We report the elastic constant C33, formation energy, elastic constant C12 and Young's modulus of 16 crystals that contain calcium. The values were obtained from MACE-MPA-0 calculations in MACE.

| crystal | C33 (GPa) | formation energy (eV/atom) | C12 (GPa) | Young's modulus (GPa) |
|---|---|---|---|---|
| CsCaI2Cl (P4/mmm) | 45 | −1.97 | 6.61 | 23 |
| CaLi4Se2I2 (P4/mmm) | 28 | −1.35 | 14.42 | 26 |
| Ba3CaSb2O (P4/mmm) | 105 | −1.19 | 18.48 | 18 |
| Sr2CaSe3 (P-3m1) | 77 | −2.06 | 24.07 | 72 |
| SrCa2BiP (P4/mmm) | 62 | −0.90 | 25.70 | 21 |
| CaSnSe2 (R-3m) | 77 | −1.19 | 27.10 | 65 |
| CaMg4Mn (P-6m2) | 45 | 0.20 | 29.95 | 26 |
| Ca2CdHgS4 (P3m1) | 58 | −1.13 | 35.35 | 21 |
| CaTeO4 (P6_222) | 99 | −1.83 | 36.53 | 47 |
| CaSiGe (R3m) | 146 | −0.44 | 39.87 | 101 |
| SrCaO2 (P-3m1) | 248 | −2.85 | 76.02 | 123 |
| Ca8ZnSnO10 (R-3m) | 212 | −2.70 | 81.58 | 134 |
| SrCaNb2O6 (P4/mmm) | 355 | −2.86 | 97.76 | 182 |
| CaZn3O4 (I-42m) | 122 | −1.90 | 98.50 | 79 |
| SrCaCu2O4 (P4/mmm) | 172 | −1.88 | 122.23 | 160 |
| CaHfAl2O6 (P4/mmm) | 363 | −3.04 | 127.83 | 292 |

Crystals with a higher elastic constant C12 tend to have a higher Young's modulus as well. The tendency does not hold for Ca2CdHgS4 and Sr2CaSe3. Although Ca2CdHgS4 has a higher elastic constant C12, 35.35 GPa compared with 24.07 GPa, its Young's modulus of 21 GPa is lower than the 72 GPa of Sr2CaSe3. A mean elastic constant C12 of 82.37 GPa is found for the 8 crystals that contain oxygen, while the other crystals average 25.38 GPa. The highest elastic constant C12 in the table belongs to CaHfAl2O6, at 127.83 GPa, and the lowest elastic constant C12 to CsCaI2Cl, at 6.61 GPa.